### A table of distance to the site's neighbours and change in volume per atom for point defects in crystals that contain tin

This table covers 10 point defects in crystals that contain tin. The distance to the site's neighbours and change in volume per atom shown for each were computed with PBEsol, and the runs were done in CP2K.

| crystal | crystal structure | defect | mean distance to neighbours (Å) | change in volume (%) |
|---|---|---|---|---|
| KSnO3 | P4mm | 25% Pb | 2.14 | 2.065 |
| Si7Sn | P-4m2 | 14.3% Ga | 2.44 | 1.874 |
| Si3Ge3Sn2 | P3m1 | 25% In | 2.60 | -0.705 |
| Ge5Sn | I-4m2 | Sb-doped, cell of 30 atoms | 2.69 | 0.876 |
| SiSn5 | P-3m1 | In-doped, cell of 36 atoms | 2.74 | -0.358 |
| Sn3P2N2 | P2_1/m | S-doped, cell of 28 atoms | 2.81 | 1.062 |
| Pd3Sn | Cu3Au type | Bi-doped, cell of 32 atoms | 2.88 | 0.717 |
| SnTe | rock salt | Ge-doped, cell of 32 atoms | 2.97 | -2.155 |
| Sn3PbTe4 | Cmmm | Bi-doped, cell of 32 atoms | 3.18 | 0.411 |
| Cs2SnCl6 | Fm-3m | 12.5% Ba | 3.47 | -3.150 |

The change in volume per atom and the distance to the site's neighbours tend to move in opposite directions, so a larger change in volume per atom usually comes with a smaller distance to the site's neighbours. The trend does not hold for S-doped Sn3P2N2 and Si3Ge3Sn2 with 25% In. With 1.062 % against -0.705 %, S-doped Sn3P2N2 has the larger change in volume per atom, and still its distance to the site's neighbours, at 2.81 Å, is larger than that of Si3Ge3Sn2 with 25% In, at 2.60 Å. Bi-doped Pd3Sn and In-doped SiSn5 also go against the tendency. The change in volume per atom of Bi-doped Pd3Sn is larger (0.717 % against -0.358 %), but its distance to the site's neighbours (2.88 Å) is larger than that of In-doped SiSn5 (2.74 Å). In this table, Cs2SnCl6 with 12.5% Ba has the largest distance to the site's neighbours, at 3.47 Å, and KSnO3 with 25% Pb the smallest, at 2.14 Å.